## Table: effective electron mass and band gap of crystals of three elements

The table below lists the effective electron mass and band gap of 10 crystals of three elements, calculated with WC in SIESTA. Before these calculations, all structures were relaxed using LDA. The mean atomic mass needs no calculation, since it follows from the formula alone. Calculations with WC usually give band gaps that are smaller than the measured values.

```
crystal	structure	electron mass (mₑ)	mean atomic mass (u)	band gap (eV)
Ga3InO6	R3	0.214	42	2.31
ScInN2	I4_1/amd	0.214	47	1.71
MgZn3O4	P3m1	0.215	36	1.35
Hf3SnO8	P-4m2	0.433	65	2.70
ScInN2	C2/m	0.433	47	1.43
LuAlO3	R-3	0.459	50	4.87
ZrHf3O8	P-4m2	0.869	63	4.31
Hf3TiO8	P-4m2	1.193	59	2.37
LaAlO3	R-3	2.173	43	4.12
ScAlO3	R-3	2.474	24	4.52
```

The largest band gap here is that of LuAlO3, 4.87 eV, and the smallest is found for MgZn3O4, 1.35 eV. If the crystals are compared in pairs, the one with the larger band gap usually also has the larger effective electron mass. LuAlO3 and LaAlO3 go against this tendency. The band gap is larger for LuAlO3 (4.87 eV) than for LaAlO3 (4.12 eV), whereas the effective electron mass of LuAlO3, 0.459 mₑ, is smaller than that of LaAlO3, 2.173 mₑ. Averaged over the 3 crystals that contain aluminium, the band gap is 4.50 eV. The remaining crystals average 2.31 eV.